For 9 crystals that contain oxygen I ran PBE calculations in VASP 6.6.1. The table gives the resulting birefringence and refractive index.

```json
[
  {"crystal": "LaScB2O6 (R-3)", "birefringence, extraordinary less ordinary index": -0.102, "long-wavelength refractive index": 1.92},
  {"crystal": "SiO2 (rutile)", "birefringence, extraordinary less ordinary index": 0.048, "long-wavelength refractive index": 1.86},
  {"crystal": "ScGaBi2O6 (R3)", "birefringence, extraordinary less ordinary index": -0.088, "long-wavelength refractive index": 2.46},
  {"crystal": "Sr2TaGaO6 (I4/m)", "birefringence, extraordinary less ordinary index": 0.013, "long-wavelength refractive index": 2.13},
  {"crystal": "LuTaO4 (P-4m2)", "birefringence, extraordinary less ordinary index": -0.295, "long-wavelength refractive index": 2.39},
  {"crystal": "K3AgSe2O8 (P-3m1)", "birefringence, extraordinary less ordinary index": -0.017, "long-wavelength refractive index": 1.74},
  {"crystal": "YTaSi2O8 (I-4m2)", "birefringence, extraordinary less ordinary index": 0.090, "long-wavelength refractive index": 2.04},
  {"crystal": "GeO2 (P6_222)", "birefringence, extraordinary less ordinary index": 0.012, "long-wavelength refractive index": 1.67},
  {"crystal": "SiGeO4 (I4_1md)", "birefringence, extraordinary less ordinary index": 0.070, "long-wavelength refractive index": 1.98}
]
```

Sorting by refractive index gives no clear order in the birefringence.

These results say nothing about whether each crystal can actually be made, and some have never left paper.